Here we compare 12 crystals of space group P2 by their maximum atomic spin moment, formation energy, volume per atom and density. Every value comes from a PBEsol calculation in the unnamed code.

| crystal | max. spin moment of an atom (μB) | formation energy (eV/atom) | volume per atom (Å³) | density (g/cm³) |
|---|---|---|---|---|
| Mg6CoNi2 | 0.85 | -0.057 | 16.62 | 3.58 |
| Na6VWO8 | 0.67 | -2.021 | 11.59 | 4.48 |
| HfTi2VO8 | 0.70 | -3.009 | 10.49 | 5.98 |
| HfMn3Fe3Si6 | 1.49 | -0.585 | 12.14 | 7.15 |
| MgMnW2O8 | 4.06 | -2.243 | 11.04 | 7.21 |
| HfMn3Fe3SiGe5 | 1.78 | -0.363 | 13.06 | 8.82 |
| HfMn3Fe3Ge6 | 1.83 | -0.341 | 13.22 | 9.14 |
| CoCu2Ag | 1.60 | 0.259 | 12.54 | 9.73 |
| CrMoBi4 | 3.04 | 0.413 | 25.29 | 10.77 |
| Mn3FeNi7Pt5 | 3.37 | -0.193 | 12.40 | 13.45 |
| Mn2Fe2Ni7Pt5 | 3.29 | -0.177 | 12.37 | 13.49 |
| MnFe3Ni7Pt5 | 3.40 | -0.162 | 12.34 | 13.53 |

No crystal here has a maximum atomic spin moment above that of MgMnW2O8, 4.06 μB, and none falls below that of Na6VWO8, 0.67 μB. Crystals with a larger maximum atomic spin moment mostly have a higher density as well. The trend does not hold for MgMnW2O8 and CrMoBi4. The maximum atomic spin moment of MgMnW2O8 (4.06 μB) exceeds that of CrMoBi4 (3.04 μB), while the density of MgMnW2O8 (7.21 g/cm³) is lower than the 10.77 g/cm³ of CrMoBi4.

Whether every one of these crystals can be made is a question such calculations leave open. Some exist only on paper.